This table brings together the volume per atom and density of 15 crystals that contain arsenic. The numbers come from calculations with LDA in VASP 6.6.1. Unlike the other columns, the mean atomic mass is taken straight from the formula.

\begin{tabular}{lrrr}
\hline
crystal & mean atomic mass (u) & volume per atom (Å³) & density (g/cm³) \\
\hline
Al3AsN4 (P-43m) & 26.49 & 11.36 & 3.9 \\
Al2AsN (Pmn2\_1) & 35.72 & 14.97 & 4.0 \\
Ga4AsN3 (Pmm2) & 49.48 & 13.27 & 6.2 \\
TiAs (NiAs type) & 61.39 & 16.75 & 6.1 \\
CrNiAs (P-62m) & 61.87 & 11.93 & 8.6 \\
Al2SbAs (R3m) & 62.66 & 25.55 & 4.1 \\
Cu3AsSe4 (I-42m) & 72.68 & 20.46 & 5.9 \\
AlGaInAs3 (Pmm2) & 72.72 & 23.90 & 5.1 \\
GaSb2AsP2 (P3m1) & 75.02 & 26.39 & 4.7 \\
AlIn3As3P (R3m) & 78.40 & 25.50 & 5.1 \\
ZrAs2 (Pnma) & 80.36 & 18.34 & 7.3 \\
AlTlAsP (Pmm2) & 84.31 & 24.26 & 5.8 \\
SrAgAs (P6\_3/mmc) & 90.14 & 23.29 & 6.4 \\
Cd2AsBr (R3m) & 94.91 & 29.06 & 5.4 \\
In2CuAsTe2 (I-4m2) & 103.88 & 28.38 & 6.1 \\
\hline
\end{tabular}

The volume per atom spans from 11.36 Å³ for Al3AsN4 up to 29.06 Å³ for Cd2AsBr. Crystals with a larger volume per atom mostly have a higher mean atomic mass as well, though the trend is not strict. Compare Al2SbAs with ZrAs2: the volume per atom is larger for Al2SbAs (25.55 Å³ against 18.34 Å³), while the mean atomic mass is lower (62.66 u against 80.36 u).